Survey of mean nearest-neighbour distance, maximum atomic spin moment and density in crystals that contain ruthenium

This table brings together the mean nearest-neighbour distance, maximum atomic spin moment and density of 12 crystals that contain ruthenium. The numbers come from calculations with PBEsol in Quantum ESPRESSO 7.5. The mean atomic mass listed for each crystal is fixed by its formula and is not an outcome of the calculations.

| crystal | structure | mean atomic mass (u) | mean nearest-neighbour distance (Å) | max. spin moment of an atom (μB) | density (g/cm³) |
|---|---|---|---|---|---|
| TiRuO4 | Cmmm | 35.49 | 1.9536 | 0.6 | 5.64 |
| Ru3O4 | Fd-3m | 52.46 | 2.0117 | 0.3 | 7.84 |
| RuSnPb2O6 | I4/m | 73.02 | 2.1133 | 1.0 | 9.42 |
| BaRu2PbO6 | P4_2/mcm | 64.27 | 2.1159 | 0.8 | 8.61 |
| BaSrRu2O6 | P4/mmm | 52.31 | 2.1280 | 0.9 | 7.06 |
| Ba2ScRuO6 | Fm-3m | 51.67 | 2.1516 | 1.3 | 6.47 |
| NiPt2RuSi4 | Pm | 82.78 | 2.3785 | 0.2 | 9.98 |
| Mn3RuSe8 | R-3 | 74.80 | 2.4018 | 1.2 | 7.54 |
| Ni2Cu2Ru | I4/mmm | 69.11 | 2.4661 | 0.6 | 10.04 |
| Hf2VRu3Si3 | Amm2 | 88.38 | 2.4966 | 0.7 | 10.04 |
| CoRu | WC type | 80.00 | 2.5161 | 1.0 | 11.18 |
| Rh3Ru5 | Im-3m | 101.76 | 2.6182 | 0.5 | 12.23 |

As a rule, though not without exceptions, a crystal with a higher mean atomic mass in this table also has a larger mean nearest-neighbour distance. Not every crystal fits, though. RuSnPb2O6 has a mean atomic mass of 73.02 u against 51.67 u for Ba2ScRuO6, but its mean nearest-neighbour distance, at 2.1133 Å, is smaller than the 2.1516 Å of Ba2ScRuO6. At the top of the range, the mean nearest-neighbour distance of Rh3Ru5 is largest, at 2.6182 Å. At the bottom sits TiRuO4, with 1.9536 Å.

Calculations like these don't tell us whether all of these crystals can actually be made, and some of them exist only on paper.